**Table of electron affinity and band gap for films with (010) faces**

The table lists electron affinity and band gap for 17 films with (010) faces, calculated at the PBE level with GPAW. Structures used here come from an earlier relaxation with PBEsol.

| crystal | crystal structure | film | electron affinity (eV) | band gap (eV) |
|---|---|---|---|---|
| Al2GaInN4(010) | – | 12 Å, Ga at the surface | 4.141 | 1.364 |
| Al4Ga3In2N9(010) | – | 14 Å, In at the surface | 4.183 | 0.333 |
| ZnCd2SeS2(010) | Imm2 | 18.2 Å | 4.350 | 1.401 |
| Mg2Zn2Te3S(010) | Cm | 6.4 Å | 3.461 | 2.035 |
| BaH2(010) | Pnma | 10.3 Å | 0.966 | 2.646 |
| AlBN2(010) | Pmc2_1 | 5.0 Å | 3.221 | 1.942 |
| LiC(010) | Immm | 4.8 Å | 2.125 | 3.646 |
| Ge3Sn2Te3Se2(010) | Cm | 6.3 Å | 4.063 | 0.310 |
| SrF2(010) | Pnma | 3.8 Å | 1.531 | 6.854 |
| ZrHfO4(010) | P2_1/m | 7.1 Å | 2.258 | 3.519 |
| LiBeBO3(010) | P-1 | 7.9 Å | 1.149 | 4.516 |
| Si5Ge(010) | Imm2 | 17.4 Å, H-capped | 3.733 | 0.811 |
| GaIn2AsP2(010) | Imm2 | 6.1 Å | 4.438 | 0.440 |
| Ga3SbAs2(010) | Imm2 | 18.6 Å | 3.966 | 0.564 |
| AlInAsP(010) | Pm | 18.4 Å | 4.103 | 0.992 |
| In4SbAsP2(010) | Cm | 6.4 Å | 4.415 | 0.432 |
| Al2GaP3(010) | Imm2 | 17.4 Å | 4.293 | 1.162 |

As a rule, though not strictly, the band gap falls as the electron affinity rises in this table. ZnCd2SeS2(010) and Ge3Sn2Te3Se2(010) go against this tendency: ZnCd2SeS2(010) has the larger electron affinity (4.350 eV against 4.063 eV), yet its band gap is larger (1.401 eV against 0.310 eV). The electron affinity ranges from 0.966 eV for BaH2(010) to 4.438 eV for GaIn2AsP2(010).